This table collects calculated mean nearest-neighbour distance and surface energy for 11 films that contain oxygen, obtained with MACE-MPA-0+D3(BJ) in MACE.

```
crystal,crystal structure,film,mean nearest-neighbour distance (Å),surface energy (J/m²)
La2SO2(11-20),P-3m1,8.0 Å,2.427,1.16
LaYO3(11-20),P3m1,7.6 Å,2.234,1.40
YNbO4(001),P2_1,10.6 Å,2.033,2.17
SnO2(100),Pbcn,4.8 Å,2.007,1.78
ZnCdO2(010),Cm,8.6 Å,2.004,1.02
Mg2ZnCdO4(11-20),R3m,6.2 Å,1.999,1.77
YTaO4(010),P2/c,10.8 Å,1.970,0.92
Ga2O3(100),C2/m,11.9 Å,1.878,0.73
ThGeO4(001),I4_1/a,11.5 Å,1.877,1.12
Na2SeO4(010),Fddd,12.9 Å,1.858,0.67
Al2O3(100),C2/m,17.4 Å,1.794,0.98
```

The mean nearest-neighbour distance ranges from 1.794 Å for Al2O3(100) to 2.427 Å for La2SO2(11-20). The surface energy and the mean nearest-neighbour distance tend to rise together: a higher surface energy usually goes with a larger mean nearest-neighbour distance. The tendency does not hold for SnO2(100) and La2SO2(11-20). Although the surface energy of SnO2(100) is higher (1.78 J/m² against 1.16 J/m²), its mean nearest-neighbour distance is smaller (2.007 Å against 2.427 Å). Another exception is found for ThGeO4(001). With 1.12 J/m², its surface energy is higher than the 0.92 J/m² of YTaO4(010), but its mean nearest-neighbour distance (1.877 Å) is smaller than that of YTaO4(010) (1.970 Å).